**Table of band gaps: crystals of three elements**

Below are band gaps for 8 crystals of three elements. The values come from rev-vdW-DF2 calculations run in VASP 6.6.1. Geometries were taken from r2SCAN+D3(BJ) relaxations done before these calculations. No calculation went into the mean atomic mass. It is taken from the formula.

| crystal | structure | mean atomic mass (u) | band gap (eV) |
|---|---|---|---|
| GeSn3S8 | P2/m | 57.1 | 1.041 |
| WTeS | R3m | 114.5 | 0.645 |
| ZrHf3Se8 | P2/m | 104.9 | 0.386 |
| In2TeSe | Cm | 109.1 | 0.246 |
| WSnS4 | P-6m2 | 71.8 | 0.000 |
| SnTeS | R3m | 92.8 | 0.000 |
| HfWS4 | P-6m2 | 81.8 | 0.000 |
| NbWS4 | P-6m2 | 67.5 | 0.000 |

In this table, mean atomic mass and band gap show no clear relation.